## Films that contain germanium: surface energy and mean nearest-neighbour distance

Here are surface energy and mean nearest-neighbour distance for 13 films that contain germanium. The calculations used PBE and were carried out in Quantum ESPRESSO 7.5.

| crystal | crystal structure | film | surface energy (J/m²) | mean nearest-neighbour distance (Å) |
|---|---|---|---|---|
| Ta3Si4Ge2(001) | C2 | 6.7 Å | 1.98 | 2.6069 |
| Pt2SiGe(010) | Pmc2_1 | 18.3 Å | 1.59 | 2.4284 |
| TiNbGe4(110) | F222 | 4.4 Å | 1.58 | 2.5468 |
| NiGe(010) | Pnma | 5.2 Å | 1.37 | 2.3325 |
| Pd6SiGe2(10-10) | P-62m | 5.8 Å | 1.24 | 2.4882 |
| PdPtSiGe(100) | Pmn2_1 | 5.4 Å | 1.19 | 2.4332 |
| TiNiSiGe(100) | Pmn2_1 | 7.7 Å | 1.15 | 2.4321 |
| ScAuGe(11-20) | P6_3mc | 4.4 Å | 1.13 | 2.7086 |
| NiPdGe(001) | P4/nmm | 6.3 Å | 1.03 | 2.5010 |
| SrNi2Ge2(100) | I4/mmm | 8.4 Å | 0.97 | 2.4884 |
| SrZrAl2Ge2(010) | Imm2 | 8.5 Å | 0.75 | 2.6474 |
| GeSn3C2(11-20) | P3m1 | 3.8 Å | 0.59 | 2.1897 |
| CoAuGe2(100) | Pmn2_1 | 7.3 Å | 0.47 | 2.3844 |

In this table, surface energy and mean nearest-neighbour distance show no clear relation. For the 5 crystals that contain silicon, the surface energy averages 1.43 J/m². For all others it averages 0.99 J/m².